Here the calculated band gaps are shown for 8 crystals of space group R3m. The values come from PBEsol+SOC calculations carried out in GPAW. The calculations start from structures that were relaxed earlier with PBEsol. No calculation is involved in the mean atomic mass, which is obtained from the formula.

| crystal | mean atomic mass (u) | band gap (eV) |
|---|---|---|
| GaAlN2 | 31 | 2.7 |
| BaTiO3 | 47 | 2.2 |
| NaNbO3 | 33 | 2.2 |
| ZrSi3GeSnN8 | 34 | 1.0 |
| Li3VTe3S | 61 | 0.6 |
| GeTe | 100 | 0.3 |
| Si6SnC | 37 | 0.0 |
| BaTiNi2Sb2 | 91 | 0.0 |

In this table, a higher mean atomic mass mostly goes along with a smaller band gap. One exception is Li3VTe3S compared with Si6SnC: its mean atomic mass is higher, 61 u against 37 u, but its band gap of 0.6 eV is larger than the 0.0 eV of Si6SnC.